### Results for crystals that contain gold: volume per atom, elastic constant C44, elastic constant C11 and elastic constant C12

Listed are 10 crystals that contain gold with their volume per atom, elastic constant C44, elastic constant C11 and elastic constant C12, as calculated in the unnamed code with r2SCAN.

\begin{tabular}{lrrrrr}
\hline
crystal & structure & volume per atom (Å³) & C44 (GPa) & C11 (GPa) & C12 (GPa) \\
\hline
Ag2AuSn & P-6m2 & 19.49 & 7 & 92 & 81 \\
In2CuAu & P-3m1 & 20.42 & 35 & 95 & 80 \\
Ga2Au & antifluorite & 19.01 & 26 & 100 & 78 \\
AlGaAu & half-Heusler & 18.28 & 43 & 134 & 97 \\
VAu3 & Cu3Au type & 17.10 & 37 & 145 & 124 \\
AuPd & CsCl type & 16.28 & 85 & 171 & 160 \\
AlInAu2O4 & R-3m & 12.86 & 24 & 215 & 100 \\
ScAuO2 & R-3m & 13.80 & 18 & 216 & 76 \\
AlCu5Au2 & I4/mmm & 13.33 & 87 & 246 & 60 \\
AlFeAu2O4 & R-3m & 11.71 & 31 & 258 & 99 \\
\hline
\end{tabular}

On the whole, a higher elastic constant C11 went with a smaller volume per atom in this table. Against this tendency, In2CuAu had a higher elastic constant C11 than Ag2AuSn (95 GPa and 92 GPa) but a larger volume per atom (20.42 Å³ and 19.49 Å³).